The following table gives calculated values for the defect formation energy and maximum shift of a host atom of 11 point defects in crystals that contain antimony. All values come from PBEsol calculations performed in VASP 6.6.1.

\begin{tabular}{lrrrr}
\hline
crystal & crystal structure & defect & defect formation energy (eV) & max. shift of a host atom (Å) \\
\hline
LaAgSb2 & P4/nmm & B interstitial, cell of 33 atoms & 2.48 & 0.11 \\
AlInSbAs & R3m & As interstitial, cell of 29 atoms & 2.29 & 1.06 \\
NaSbTeSe & R3m & Sb-on-Na antisite, cell of 28 atoms & 2.26 & 0.17 \\
InBi2SbTe6 & – & Bi vacancy (site 2 of 2), sheet, cell of 19 atoms & 2.07 & 1.66 \\
Al2GaInSb4 & Pm & In vacancy, cell of 31 atoms & 2.06 & 0.50 \\
In3Sb2As & P3m1 & Sb vacancy (site 1 of 2), cell of 23 atoms & 2.02 & 0.45 \\
HfTiCuSb3 & Pmm2 & Cu interstitial, cell of 25 atoms & 0.57 & 0.26 \\
Pb5Sb & R32 & Pb vacancy (next to 10 Pb and 2 Sb), cell of 23 atoms & 0.45 & 0.14 \\
In4SbAsP2 & Pm & Sb-on-As antisite, cell of 32 atoms & 0.39 & 0.14 \\
FeCo2WSb2 & Pmma & Sb vacancy (next to 5 Co, 4 Fe and 2 W), cell of 23 atoms & 0.04 & 1.12 \\
GaSb & zinc blende & Li interstitial, cell of 33 atoms & -0.12 & 0.09 \\
\hline
\end{tabular}

The defect formation energy is highest for the B interstitial in LaAgSb2, with 2.48 eV, and lowest for the Li interstitial in GaSb, with -0.12 eV. No clear relation between the defect formation energy and the maximum shift of a host atom appears in this table. A similar defect formation energy does not imply a similar maximum shift of a host atom: the As interstitial in AlInSbAs and the Sb-on-Na antisite in NaSbTeSe have defect formation energies of 2.29 eV and 2.26 eV but maximum shifts of a host atom of 1.06 Å and 0.17 Å.

The energies listed refer to neutral defects and to exchange of atoms with the pure elements.